Table of crystals that contain germanium with computed density of states near the Fermi level, volume per atom and formation energy

The table below lists density of states near the Fermi level, volume per atom and formation energy for 9 crystals that contain germanium, all calculated with vdW-DF3-opt1 in Quantum ESPRESSO.

```
crystal,DOS within 0.2 eV of the Fermi level (states/eV per atom),volume per atom (Å³),formation energy (eV/atom)
TaW2Ge6 (C222),0.4,15.4,-0.0052
Ge2Sb2Te5 (P-3m1),0.1,29.7,-0.0944
In2Ge2Te5 (P-3m1),0.3,28.8,-0.1900
TaV2Ge6 (C222),0.5,14.9,-0.2082
TaNb2Ge6 (C222),0.4,16.0,-0.3440
Zr2TaGe6 (C222),0.3,17.1,-0.4837
LaAlGe (P-6m2),0.2,23.0,-0.7308
Sc2GeTe (R-3m),0.2,22.6,-1.1050
Sc2GeS (R-3m),0.3,18.7,-1.5093
```

There is a clear tendency in the table for a larger volume per atom to come with a lower density of states near the Fermi level. Look at In2Ge2Te5 and Sc2GeTe to see that the rule is not strict: In2Ge2Te5 has a larger volume per atom (28.8 Å³ against 22.6 Å³), but a higher density of states near the Fermi level (0.3 states/eV per atom against 0.2 states/eV per atom). The largest volume per atom in the table belongs to Ge2Sb2Te5 (29.7 Å³), the smallest to TaV2Ge6 (14.9 Å³).